Here we look at 13 films that contain chromium. For each one, the mean nearest-neighbour distance and surface energy were calculated with PET-OMat-S, using UPET.

| crystal | crystal structure | film | mean nearest-neighbour distance (Å) | surface energy (J/m²) |
|---|---|---|---|---|
| CrAl(101) | P4/nmm | 10.6 Å | 2.4719 | 2.30 |
| CrAlCo2(110) | Heusler | 8.0 Å | 2.3834 | 2.29 |
| Ti3Cr2N5(100) | C2/m | 4.2 Å | 1.8670 | 2.11 |
| MnCr3AlGa(110) | P4mm | 6.1 Å | 2.4318 | 2.00 |
| Cr2WSi6(001) | C222 | 12.8 Å | 2.4519 | 1.63 |
| LuCrO3(100) | Pnma | 8.2 Å | 2.0009 | 1.62 |
| CrAs(010) | Pnma | 5.4 Å | 2.4408 | 1.44 |
| HfTiCrN3(110) | I4mm | 6.5 Å | 2.0736 | 1.04 |
| Ti2CrN3(110) | I4/mmm | 6.3 Å | 2.0446 | 0.99 |
| Li2CrF6(100) | P4_2/mnm | 9.1 Å | 1.8448 | 0.79 |
| CrPbO4(010) | Cmmm | 10.1 Å | 1.9915 | 0.47 |
| CrGeTe2(10-10) | P-3m1 | 3.6 Å | 2.8320 | 0.38 |
| CrCdSe2(11-20) | R3m | 8.3 Å | 2.5305 | 0.29 |

Sorting the table by mean nearest-neighbour distance does not put the surface energy into any recognisable order. The highest surface energy in this table is that of CrAl(101), 2.30 J/m², while the lowest is that of CrCdSe2(11-20), 0.29 J/m².